# Values of distance to the site's neighbours and change in volume per atom in a set of palladium-doped crystals

All entries in the table come from PBEsol calculations in the unnamed plane-wave code and give the distance to the site's neighbours and change in volume per atom of 11 palladium-doped crystals.

```
crystal      crystal structure                      defect  mean distance to neighbours (Å)  change in volume (%)
Ta                         bcc  Pd-doped, cell of 32 atoms                            2.839                −0.595
Pt2Si                     P31m  Pd-doped, cell of 27 atoms                            2.777                −0.156
AlPt3                   I4/mcm  Pd-doped, cell of 32 atoms                            2.745                −0.077
PtSi                      Pnma  Pd-doped, cell of 32 atoms                            2.655                −0.141
CuAgHgSnTe4                I-4  Pd-doped, cell of 40 atoms                            2.586                 0.386
HfN                  rock salt  Pd-doped, cell of 32 atoms                            2.413                 1.005
FeCu2SnS4                 Fmm2  Pd-doped, cell of 32 atoms                            2.354                 0.356
K2PtCl4                 P4/mmm  Pd-doped, cell of 28 atoms                            2.295                −0.007
TiN                  rock salt  Pd-doped, cell of 54 atoms                            2.284                 1.031
IrO2                  P4_2/mnm  Pd-doped, cell of 24 atoms                            2.023                 0.358
AlCuO2                P6_3/mmc  Pd-doped, cell of 32 atoms                            1.978                 0.560
```

- A larger change in volume per atom mostly goes with a smaller distance to the site's neighbours, though not in every case.
- Compared with Pd-doped K2PtCl4, Pd-doped CuAgHgSnTe4 has a larger change in volume per atom (0.386 % versus −0.007 %) and yet a larger distance to the site's neighbours (2.586 Å versus 2.295 Å).
- Pd-doped HfN and Pd-doped IrO2 likewise deviate from the trend. With 1.005 %, the change in volume per atom of Pd-doped HfN is larger than the 0.358 % of Pd-doped IrO2, but the distance to the site's neighbours of Pd-doped HfN is larger: 2.413 Å against 2.023 Å.
- The distance to the site's neighbours is largest for Pd-doped Ta, at 2.839 Å, and smallest for Pd-doped AlCuO2, at 1.978 Å.
- The mean distance to the site's neighbours is 2.618 Å among the 4 crystals that contain platinum and 2.354 Å among the rest.